Point defects in crystals that contain yttrium: calculated gap between filled and empty levels, maximum shift of a host atom and defect formation energy

The following table summarizes the gap between filled and empty levels, maximum shift of a host atom and defect formation energy calculated for 11 point defects in crystals that contain yttrium, where every calculation used r2SCAN in VASP.

```json
[
  {"crystal": "YTaO4", "crystal structure": "I-4m2", "defect": "O vacancy (next to 2 Ta), cell of 29 atoms", "gap between filled and empty levels (eV)": 0.17, "max. shift of a host atom (Å)": 0.12, "defect formation energy (eV)": 6.651},
  {"crystal": "Y3Au3Sb4", "crystal structure": "I-43d", "defect": "Au-on-Sb antisite, cell of 40 atoms", "gap between filled and empty levels (eV)": 0.00, "max. shift of a host atom (Å)": 0.10, "defect formation energy (eV)": 1.261},
  {"crystal": "Y6AlGaC2", "crystal structure": "Fm-3m", "defect": "Ga-on-Y antisite, cell of 30 atoms", "gap between filled and empty levels (eV)": 0.00, "max. shift of a host atom (Å)": 0.17, "defect formation energy (eV)": 2.067},
  {"crystal": "YSc2InN4", "crystal structure": "Pmmm", "defect": "N interstitial, cell of 33 atoms", "gap between filled and empty levels (eV)": 0.18, "max. shift of a host atom (Å)": 0.64, "defect formation energy (eV)": 2.346},
  {"crystal": "YNiSb", "crystal structure": "half-Heusler", "defect": "Ne interstitial, cell of 25 atoms", "gap between filled and empty levels (eV)": 0.32, "max. shift of a host atom (Å)": 0.08, "defect formation energy (eV)": 2.043},
  {"crystal": "Y2ScAlN4", "crystal structure": "R3m", "defect": "N vacancy (next to 6 Y), cell of 31 atoms", "gap between filled and empty levels (eV)": 0.00, "max. shift of a host atom (Å)": 0.06, "defect formation energy (eV)": 4.388},
  {"crystal": "YScInN3", "crystal structure": "P3m1", "defect": "In vacancy, cell of 23 atoms", "gap between filled and empty levels (eV)": 0.00, "max. shift of a host atom (Å)": 0.14, "defect formation energy (eV)": 5.763},
  {"crystal": "YSc3In2N6", "crystal structure": "Amm2", "defect": "N vacancy (next to 2 In, 3 Sc and 1 Y), cell of 23 atoms", "gap between filled and empty levels (eV)": 0.00, "max. shift of a host atom (Å)": 0.20, "defect formation energy (eV)": 2.794},
  {"crystal": "YNbO4", "crystal structure": "P2_1", "defect": "Li interstitial, cell of 25 atoms", "gap between filled and empty levels (eV)": 0.25, "max. shift of a host atom (Å)": 0.16, "defect formation energy (eV)": -0.244},
  {"crystal": "YScAl2N4", "crystal structure": "P2/m", "defect": "Al-on-Y antisite, cell of 32 atoms", "gap between filled and empty levels (eV)": 1.41, "max. shift of a host atom (Å)": 0.17, "defect formation energy (eV)": 0.767},
  {"crystal": "YH2Cl", "crystal structure": "P6/mmm", "defect": "Y interstitial, cell of 33 atoms", "gap between filled and empty levels (eV)": 0.00, "max. shift of a host atom (Å)": 0.54, "defect formation energy (eV)": 1.036}
]
```

No systematic connection between the defect formation energy and the maximum shift of a host atom is apparent in these data.

The defects considered here are neutral, with energies given for atoms exchanged with the pure elements.